# Lattice parameter a and minimum direct gap for a set of crystals with the cubic perovskite structure

Table 1 lists the lattice parameter a and minimum direct gap of 15 crystals with the cubic perovskite structure, calculated at the vdW-DF-C09 level with SIESTA.

```
crystal  a (Å)  minimum direct gap (eV)
SrTiO3   3.901                      2.2
PbTiO3   3.937                      1.7
LiNbO3   3.940                      2.4
NaTaO3   3.952                      3.0
NaNbO3   3.957                      2.3
AgNbO3   3.963                      1.5
KNbO3    3.994                      2.1
RbNbO3   4.031                      1.9
SrSnO3   4.096                      1.5
SrHfO3   4.111                      4.0
SrZrO3   4.139                      3.5
TlCdCl3  5.155                      2.6
KCdCl3   5.170                      2.4
RbCdCl3  5.187                      2.3
CsPbCl3  5.614                      1.9
```

No clear relation between minimum direct gap and lattice parameter a is apparent in this table. A steady rise of the minimum direct gap is seen when one element is replaced by the next heavier one of its group: SrTiO3 2.2 eV, SrZrO3 3.5 eV, SrHfO3 4.0 eV.